### Computed density of states near the Fermi level, lattice parameter c and lattice parameter b for a set of crystals of space group Pm that contain silicon

Below are 10 crystals of space group Pm that contain silicon. For each one, GPAW calculations at the MS2 level give the density of states near the Fermi level, lattice parameter c and lattice parameter b shown.

```
crystal      DOS within 0.2 eV of the Fermi level (states/eV per atom)  c (Å)  b (Å)
Ni3PtSi4                                                         0.263   5.66  3.424
CoNi3Si2Ge2                                                      0.282   5.68  3.346
Ni3PdSi2Ge2                                                      0.265   5.77  3.391
Ni3IrSi2Ge2                                                      0.269   5.81  3.393
Ni2Pt2Si3Ge                                                      0.299   5.84  3.508
Ni2Ir2Si3Ge                                                      0.222   5.97  3.468
Ni3RuSi2Ge2                                                      0.226   6.01  3.102
TaNb2PdSi4                                                       0.416   6.46  3.587
TiNb2PdSi4                                                       0.402   6.53  3.601
ZrNb2PdSi4                                                       0.516   6.99  3.669
```

In general, a larger lattice parameter b goes with a higher density of states near the Fermi level in this table. Compare Ni2Ir2Si3Ge and CoNi3Si2Ge2: the lattice parameter b is 3.468 Å for Ni2Ir2Si3Ge and 3.346 Å for CoNi3Si2Ge2, while the density of states near the Fermi level is 0.222 states/eV per atom and 0.282 states/eV per atom. So Ni2Ir2Si3Ge has the larger lattice parameter b but a lower density of states near the Fermi level. Of all entries, ZrNb2PdSi4 shows the highest density of states near the Fermi level (0.516 states/eV per atom) and Ni2Ir2Si3Ge the lowest (0.222 states/eV per atom).